This exercise uses 8 films with (100) faces. Their surface energy, band gap and ionisation energy come from calculations with r2SCAN in the unnamed code.

| crystal | crystal structure | film | surface energy (J/m²) | band gap (eV) | ionisation energy (eV) |
|---|---|---|---|---|---|
| LaZnPO(100) | P4/nmm | 6.0 Å | 1.1 | 0.91 | 3.86 |
| BeCdSn2P4(100) | I-4 | 14.2 Å | 1.0 | 0.18 | 4.87 |
| InAg2BS4(100) | I-4 | 13.9 Å | 0.7 | 1.58 | 5.23 |
| Ag2HgSiTe4(100) | I-42m | 15.7 Å | 0.4 | 0.79 | 5.60 |
| Lu4S5O(100) | C2 | 19.6 Å | 0.7 | 2.89 | 5.82 |
| InTlS2(100) | I4/mcm | 3.9 Å | 0.2 | 1.80 | 5.91 |
| Ag3AsS4(100) | Pmn2_1 | 15.5 Å | 0.3 | 1.33 | 5.93 |
| Ga2O3(100) | Pbcn | 7.4 Å | 1.3 | 3.11 | 6.77 |

Of all the crystals, Ga2O3(100) has the highest ionisation energy. It is 6.77 eV. At the other end stands LaZnPO(100), with 3.86 eV. Sort the crystals by ionisation energy. The band gap then mostly grows as well. So a higher ionisation energy tends to mean a larger band gap. The trend fails for Ag3AsS4(100) and Lu4S5O(100). Their ionisation energy values are 5.93 eV and 5.82 eV. Their band gap values are 1.33 eV and 2.89 eV. The band gap of Ag3AsS4(100) is smaller, although its ionisation energy is higher. Lu4S5O(100) and Ag3AsS4(100) are almost alike in ionisation energy, with 5.82 eV and 5.93 eV. In band gap they are clearly apart, with 2.89 eV and 1.33 eV.